# Table of Poisson's ratio, density of states near the Fermi level and Young's modulus for crystals that contain oxygen

The table lists the Poisson's ratio, density of states near the Fermi level and Young's modulus of 7 crystals that contain oxygen, calculated with PBEsol in Quantum ESPRESSO.

| crystal | structure | Poisson's ratio | DOS within 0.2 eV of the Fermi level (states/eV per atom) | Young's modulus (GPa) |
|---|---|---|---|---|
| CaTaO3 | cubic perovskite | 0.36 | 0.228 | 165.84 |
| MgTaO3 | cubic perovskite | 0.40 | 0.284 | 128.34 |
| BaNb2PbO6 | Fm-3m | 0.34 | 0.317 | 178.32 |
| TiIrO4 | Cmmm | 0.33 | 0.371 | 263.78 |
| RuWO4 | Cmmm | 0.32 | 0.465 | 302.87 |
| RuO2 | rutile | 0.35 | 0.571 | 262.22 |
| CdCoO2 | P4/mmm | 0.39 | 1.102 | 105.71 |

CdCoO2 has the highest density of states near the Fermi level of all entries, 1.102 states/eV per atom, while CaTaO3 has the lowest density of states near the Fermi level, 0.228 states/eV per atom. The density of states near the Fermi level and the Poisson's ratio show no systematic relation here.